**Computed effective electron mass and minimum direct gap for a set of sheets that contain selenium**

The table below gives the effective electron mass and minimum direct gap for 14 sheets that contain selenium. All values were obtained from LDA calculations carried out in SIESTA. The structures entering the calculations were taken from an earlier relaxation with PBE+D3(BJ).

| crystal | form | electron mass (mₑ) | minimum direct gap (eV) |
|---|---|---|---|
| WMo2Se3S3 | single layer | 0.549 | 1.687 |
| MoSeS | single layer | 0.538 | 1.673 |
| WMoSe4 | single layer | 0.514 | 1.586 |
| PtSnSe2S2 | single layer | 0.495 | 1.169 |
| WMoSe3S | single layer | 0.493 | 1.581 |
| WMoSeS3 | single layer | 0.459 | 1.698 |
| W2SeS3 | single layer | 0.398 | 1.836 |
| Hf2SeS3 | 2 layers | 0.378 | 0.674 |
| In4TeSeS2 | 2 layers | 0.163 | 1.055 |
| GaIn3Se3S | 2 layers | 0.150 | 1.071 |
| Ga5InSe4S2 | 2 layers | 0.150 | 1.482 |
| Sb2Se3 | single layer | 0.140 | 0.867 |
| Bi2Se3 | 3 layers | 0.094 | 0.361 |
| Sb2Te2Se | 2 layers | 0.091 | 0.444 |

- For the majority of entries, a crystal whose effective electron mass is larger than that of another also has a larger minimum direct gap.
- For WMoSe4 and W2SeS3 the trend is reversed: WMoSe4 has the larger effective electron mass of the two (0.514 mₑ against 0.398 mₑ), while its minimum direct gap is smaller (1.586 eV against 1.836 eV).
- Separating the 5 crystals that contain molybdenum from the rest gives mean values of the effective electron mass of 0.511 mₑ and 0.229 mₑ, respectively.